For 15 crystals of space group P3m1, the effective electron mass and band gap were computed with LDA. The program used was CP2K. The table summarises the results. The crystal structures used here had previously been relaxed with PBEsol. Only the mean atomic mass is not a calculated quantity here, as it follows from the formula.

\begin{tabular}{lrrr}
\hline
crystal & electron mass (mₑ) & mean atomic mass (u) & band gap (eV) \\
\hline
Al2GaP3 & 0.333 & 36.10 & 1.5 \\
ScAlGaN3 & 0.455 & 30.61 & 1.2 \\
ScAl2In3N6 & 0.178 & 43.95 & 0.8 \\
Mg6SeS5 & 0.225 & 32.09 & 2.4 \\
Mg6Te2SeS3 & 0.204 & 48.02 & 1.1 \\
YSc2Ga3N6 & 0.381 & 39.34 & 0.7 \\
YAlIn2N4 & 0.147 & 50.19 & 0.8 \\
ScAl3Ga2N6 & 0.946 & 29.12 & 2.7 \\
Si11Ge & 0.274 & 31.80 & 0.4 \\
Ga4InBN6 & 0.196 & 40.71 & 0.9 \\
ZnCd3Te4 & 0.062 & 114.13 & 0.7 \\
Al2Ga3InN6 & 0.207 & 38.50 & 1.2 \\
Al5GaN6 & 0.310 & 24.06 & 3.5 \\
MgZnCdS3 & 0.228 & 49.71 & 0.5 \\
MgHgS2 & 0.088 & 72.25 & 0.6 \\
\hline
\end{tabular}

The effective electron mass ranges from 0.062 mₑ for ZnCd3Te4 to 0.946 mₑ for ScAl3Ga2N6. When we compare effective electron mass and mean atomic mass, we find that they tend to move in opposite directions: a larger effective electron mass mostly goes with a lower mean atomic mass. Not every crystal fits this picture. For YSc2Ga3N6 the effective electron mass is 0.381 mₑ, which is larger than the 0.225 mₑ of Mg6SeS5, but for Mg6SeS5 the mean atomic mass is 32.09 u, and that of YSc2Ga3N6, 39.34 u, is higher. The 4 crystals that contain scandium have a mean effective electron mass of 0.490 mₑ, while the others have a mean of 0.207 mₑ.